Listed below are the calculated mean nearest-neighbour distance and density of 7 crystals with the cubic perovskite structure. The calculations were done with PET-OMAD-S in UPET 0.3.1. The column with the mean atomic mass contains no calculated values. These follow from the formula of each crystal.

| crystal | mean atomic mass (u) | mean nearest-neighbour distance (Å) | density (g/cm³) |
|---|---|---|---|
| KCaF3 | 27.2 | 2.39 | 2.643 |
| KGeI3 | 98.5 | 3.14 | 4.201 |
| CaZrO3 | 35.9 | 2.22 | 4.335 |
| KTaS3 | 63.2 | 2.60 | 4.734 |
| KHgI3 | 124.1 | 3.19 | 5.041 |
| CsHgF3 | 78.1 | 2.47 | 6.802 |
| TaAgO3 | 67.4 | 2.14 | 9.062 |

At the two ends of the range in mean nearest-neighbour distance are KHgI3, with 3.19 Å, and TaAgO3, with 2.14 Å. In most cases, a larger mean nearest-neighbour distance goes together with a higher mean atomic mass. KCaF3 is an exception to this trend: its mean nearest-neighbour distance is larger than that of TaAgO3 (2.39 Å against 2.14 Å), yet its mean atomic mass is lower (27.2 u against 67.4 u).